For this report, 10 point defects in crystals that contain tungsten were studied. Their substitution energy, change in volume per atom and distance to the site's neighbours, as calculated with PET-OMAD-S in UPET, are shown in the table.

```
crystal    crystal structure                                                              defect  substitution energy (eV)  change in volume (%)  mean distance to neighbours (Å)
Al5CuW2               P4/mmm                                          In-doped, cell of 32 atoms                     1.237                   1.3                           2.8007
WSi2                  I4/mmm                                          Pd-doped, cell of 27 atoms                     1.731                   0.6                           2.6500
W2B                   I4/mcm                                          Ga-doped, cell of 24 atoms                     2.250                   3.0                           2.4794
W                        bcc                                           Y-doped, cell of 32 atoms                     2.085                   1.3                           2.8046
WMoSi3Ge                P4mm                                          Ga-doped, cell of 24 atoms                    -0.073                   0.0                           2.6589
TaW2N3                   R32  Bi-doped, +2% biaxial strain in the (0001) plane, cell of 24 atoms                     6.309                   2.9                           2.4283
Nb2WSi3C6               P3m1                                          As-doped, cell of 48 atoms                     1.812                   2.9                           2.2251
TaWMoP3                 P3m1                                          Ti-doped, cell of 24 atoms                    -0.694                  -0.5                           2.4826
TiTaWC3                 I4mm                                          Nb-doped, cell of 30 atoms                     0.178                   0.0                           2.1967
WMoSi4                    P2                                          Ta-doped, cell of 36 atoms                    -0.414                   0.6                           2.6349
```

Looking at the substitution energy, the two ends of the range are Bi-doped TaW2N3 with 6.309 eV and Ti-doped TaWMoP3 with -0.694 eV. As a rough trend, the substitution energy is higher for crystals whose change in volume per atom is larger. Ta-doped WMoSi4 and Nb-doped TiTaWC3 go against this tendency. Ta-doped WMoSi4 has the larger change in volume per atom of the two (0.6 % against 0.0 %), but its substitution energy (-0.414 eV) is lower than that of Nb-doped TiTaWC3 (0.178 eV). The mean substitution energy is -0.394 eV for the 3 crystals that contain molybdenum and 2.229 eV for the others. Here the defects carry no charge, and the energies assume that atoms are exchanged with the pure elements.